This brief collects calculated values of bulk modulus, volume per atom and minimum optical phonon frequency for 20 crystals of three elements. All calculations were done with PET-OMat-S in UPET.

```
crystal                    bulk modulus (GPa)  volume per atom (Å³)  min. optical phonon at Γ (cm⁻¹)
MnFeCo2 (I-4m2)                        127.25                 10.90                              196
Al5NiCu (R3m)                           98.91                 14.46                               51
Bi2SbTe3 (P-3m1)                        45.78                 31.98                               56
TiRh2W (P4/mmm)                        228.26                 14.91                              104
ThRu2Ge2 (I4/mmm)                      154.72                 18.50                               81
Sc2AlN3 (Cmc2_1)                       153.57                 12.52                              220
Si5GeSn2 (Cmm2)                         65.53                 24.24                               63
Co3NiSn4 (R3)                          116.18                 15.91                               97
MgSn3S4 (Pm-3m)                         60.21                 23.57                              −95
AlB3N4 (Amm2)                          295.94                  7.14                              307
Mn2Fe2Ni (I4mm)                        124.91                 11.48                              149
ScGa5N6 (Cm)                           158.61                 12.23                              129
Co2PtRh (Cmmm)                          83.40                 13.01                               18
AlWC2 (P-6m2)                          223.27                 11.73                              205
TiNi2Cu (R3m)                          149.93                 12.35                               74
BaPbO3 (cubic perovskite)              100.65                 16.48                               63
Si6SnC (Cm)                             90.47                 18.77                               77
Si2GeSn5 (Cm)                           43.75                 30.60                               37
PdPtSi2 (P2_1/m)                       157.12                 15.21                               45
MgCd4O5 (I-4m2)                         94.89                 16.00                               51
```

Among these crystals, Bi2SbTe3 has the largest volume per atom (31.98 Å³) and AlB3N4 the smallest (7.14 Å³). On the whole, the volume per atom and the bulk modulus move in opposite directions: a larger volume per atom mostly goes with a lower bulk modulus. For TiRh2W and MnFeCo2, the relation is reversed. The volume per atom of TiRh2W is larger (14.91 Å³ against 10.90 Å³), but its bulk modulus is higher (228.26 GPa against 127.25 GPa). On average, the volume per atom is 24.45 Å³ for the 3 crystals that contain germanium, and 15.21 Å³ for the rest. Imaginary phonon frequencies are given here as negative values. A structure with one or more of them is not stable in this form.